Density of states near the Fermi level, density and mean nearest-neighbour distance across crystals that contain iridium

For 8 crystals that contain iridium I calculated the density of states near the Fermi level, density and mean nearest-neighbour distance with PBEsol, using VASP, and collected the results below.

```
crystal     structure  DOS within 0.2 eV of the Fermi level (states/eV per atom)  density (g/cm³)  mean nearest-neighbour distance (Å)
Sc3IrC4          Immm                                                        0.3            6.809                                1.876
TiCo2IrSi4         Pm                                                        0.7            7.925                                2.397
IrS2           rutile                                                        0.9            8.201                                2.314
Ga3Co2Ir       P4/mmm                                                        0.4           11.718                                2.493
IrRuGe2        Pmn2_1                                                        0.4           12.369                                2.480
LiAuIr           Imma                                                        0.4           12.763                                2.677
Ir2SiGe        P4/mmm                                                        0.5           14.439                                2.575
ZrZnIr2       Heusler                                                        0.1           14.573                                2.715
```

On the whole, density goes up with mean nearest-neighbour distance: where the mean nearest-neighbour distance is larger, the density tends to be higher too. Compare TiCo2IrSi4 and IrS2: TiCo2IrSi4 has a mean nearest-neighbour distance of 2.397 Å and IrS2 one of 2.314 Å, so TiCo2IrSi4 has the larger mean nearest-neighbour distance. Its density is lower, though: 7.925 g/cm³ for TiCo2IrSi4, 8.201 g/cm³ for IrS2. ZrZnIr2 has the largest mean nearest-neighbour distance in the table at 2.715 Å, and Sc3IrC4 the smallest at 1.876 Å.